Crystals that contain gallium: band gap and effective electron mass

The table lists band gap and effective electron mass for 6 crystals that contain gallium, calculated at the r2SCAN+rVV10 level with VASP. Structures were relaxed beforehand with PBEsol. The column of mean atomic mass follows directly from each formula.

```
crystal              band gap (eV)  mean atomic mass (u)  electron mass (mₑ)
ScGaO3 (C2/c)                 3.29                    33                0.47
Mg4Ga2O7 (P6_3/mmc)           3.15                    27                0.31
InGaZnO4 (R3m)                1.67                    45                0.22
Y2Ga3InN6 (P31m)              1.32                    49                0.18
Al2GaBAs4 (P-42m)             0.75                    54                0.22
AlGa5Sb6 (P3m1)               0.45                    92                0.07
```

Where the band gap is larger, the mean atomic mass is usually lower. An exception is ScGaO3: its band gap is larger than that of Mg4Ga2O7 (3.29 eV against 3.15 eV), yet its mean atomic mass is higher (33 u against 27 u). The mean band gap is 2.70 eV for the 3 crystals that contain oxygen and 0.84 eV for all others.